### Computed band gaps of selected crystals that contain gallium

The table lists the band gaps of 8 crystals that contain gallium, calculated with vdW-DF-cx in SIESTA. Geometries were taken from a prior relaxation with PBEsol. Unlike the other quantities, the mean atomic mass is obtained from the formula rather than from the calculations.

| crystal | structure | band gap (eV) | mean atomic mass (u) |
|---|---|---|---|
| Ga2TeSe | Ima2 | 0.00 | 86.50 |
| Ga2BiAs | R3m | 0.00 | 105.84 |
| GaBSbN | P3m1 | 0.00 | 54.08 |
| AlGaIn2SbAs3 | Pmm2 | 0.24 | 84.11 |
| Ga2AsP | F-43m | 1.11 | 61.34 |
| Ga2AsP | P-4m2 | 1.21 | 61.34 |
| ScGaN2 | Fd-3m | 1.35 | 35.67 |
| GaInO3 | R3c | 1.68 | 46.51 |

Across the table, mean atomic mass and band gap tend to run in opposite directions: crystals with a higher mean atomic mass mostly have a smaller band gap. The tendency does not hold for AlGaIn2SbAs3 relative to GaBSbN: with 84.11 u against 54.08 u, AlGaIn2SbAs3 has the higher mean atomic mass, but its band gap of 0.24 eV is larger than that of GaBSbN, 0.00 eV.